### Crystals of space group P-31m that contain nitrogen compared by lattice parameter c, longitudinal speed of sound and transverse speed of sound

For 8 crystals of space group P-31m that contain nitrogen we give the lattice parameter c, longitudinal speed of sound and transverse speed of sound. All values were computed with MACE-MPA-0 using MACE 0.3.16.

\begin{tabular}{lrrr}
\hline
crystal & c (Å) & longitudinal speed of sound (km/s) & transverse speed of sound (km/s) \\
\hline
Mn2N & 4.377 & 5.48 & 3.41 \\
Cr2N & 4.452 & 7.68 & 3.98 \\
W2N & 4.747 & 4.86 & 2.28 \\
Ti6NO2 & 4.786 & 7.98 & 4.44 \\
Mo2N & 4.940 & 6.60 & 3.00 \\
TiCr2Mo3N6 & 5.503 & 9.34 & 5.03 \\
Ti2CrMo3N6 & 5.513 & 9.01 & 4.83 \\
Mn2FeC6N6 & 6.464 & 7.08 & 3.88 \\
\hline
\end{tabular}

On the whole, the longitudinal speed of sound is higher where the transverse speed of sound is higher. The tendency does not hold for Mn2N and Mo2N. Although Mn2N has the higher transverse speed of sound of the two (3.41 km/s, 3.00 km/s), its longitudinal speed of sound of 5.48 km/s is lower than the 6.60 km/s of Mo2N.